### Minimum direct gap and formation energy, calculated for crystals of space group Imm2

For each of 12 crystals of space group Imm2, the table gives the minimum direct gap and formation energy as calculated with r2SCAN in the unnamed plane-wave code.

| crystal | minimum direct gap (eV) | formation energy (eV/atom) |
|---|---|---|
| ZnHgSnTe3 | 0.84 | -0.19 |
| Ga2InSb3 | 0.18 | -0.23 |
| AlGaInSb3 | 0.58 | -0.23 |
| Ag2GeTeS2 | 0.40 | -0.24 |
| Al3Sb2P | 1.19 | -0.39 |
| Al5Sb3As2 | 1.28 | -0.39 |
| Ga2InN3 | 1.06 | -0.43 |
| Al2Ga2InAs5 | 1.18 | -0.50 |
| ZnCdHgSe3 | 0.53 | -0.60 |
| Al4GaP5 | 1.94 | -0.70 |
| ZnCd2S3 | 1.77 | -0.87 |
| Sc3GaInN5 | 1.58 | -1.29 |

As a tendency, a larger minimum direct gap goes with a lower formation energy. For Al3Sb2P and ZnCdHgSe3 the order is different: Al3Sb2P has the larger minimum direct gap (1.19 eV versus 0.53 eV), while its formation energy (-0.39 eV/atom) is higher than that of ZnCdHgSe3 (-0.60 eV/atom).